**Table of elastic constant C33, elastic constant C11 and bulk modulus for crystals of four elements**

The table lists the elastic constant C33, elastic constant C11 and bulk modulus of 15 crystals of four elements, calculated with PET-OMat-S in UPET 0.3.1.

| crystal | C33 (GPa) | C11 (GPa) | bulk modulus (GPa) |
|---|---|---|---|
| ZrTi2Cr2N5 (R3m) | 345.45 | 457.4 | 234.8 |
| Be2AlGaIr4 (R-3m) | 363.69 | 379.7 | 235.9 |
| CeYCo6B4 (P6/mmm) | 289.84 | 363.6 | 200.0 |
| NbCr2RuC2 (P4mm) | 414.70 | 344.7 | 246.7 |
| Sr2HfCrO6 (P4/mmm) | 334.12 | 272.1 | 157.3 |
| Hf8Al4CN3 (P-3m1) | 245.13 | 269.0 | 146.3 |
| Al6CoNiCu2 (P3m1) | 268.36 | 216.8 | 118.7 |
| CoNiRu2Si8 (R3m) | 245.89 | 195.6 | 156.2 |
| Al3CuAs2Se2 (P-4m2) | 93.55 | 120.1 | 65.3 |
| Mn6Cd2CN (P4/mmm) | 110.84 | 119.7 | 89.7 |
| Zn3BeSeS3 (P3m1) | 150.24 | 112.0 | 68.1 |
| Al3GaSb2As2 (P-4m2) | 83.33 | 105.8 | 55.8 |
| YMgBiSb (P4/nmm) | 70.42 | 74.0 | 45.3 |
| Pb4TeSe2S (R3m) | 58.82 | 70.8 | 42.8 |
| AlGaIn2Sb4 (I-4) | 59.60 | 60.7 | 40.5 |

Across the table, the bulk modulus tends to be higher in crystals whose elastic constant C11 is higher. Compare ZrTi2Cr2N5 and NbCr2RuC2: the elastic constant C11 is 457.4 GPa for ZrTi2Cr2N5 and 344.7 GPa for NbCr2RuC2, while the bulk modulus is 234.8 GPa and 246.7 GPa. So the crystal with the higher elastic constant C11 here has the lower bulk modulus.

The mean elastic constant C11 is 358.1 GPa for the 3 crystals that contain chromium and 174.0 GPa for the others. At 457.4 GPa, the elastic constant C11 of ZrTi2Cr2N5 is the highest in the table. The lowest is that of AlGaIn2Sb4, at 60.7 GPa. The calculations do not settle which of these crystals can actually be made. Some of them exist only on paper.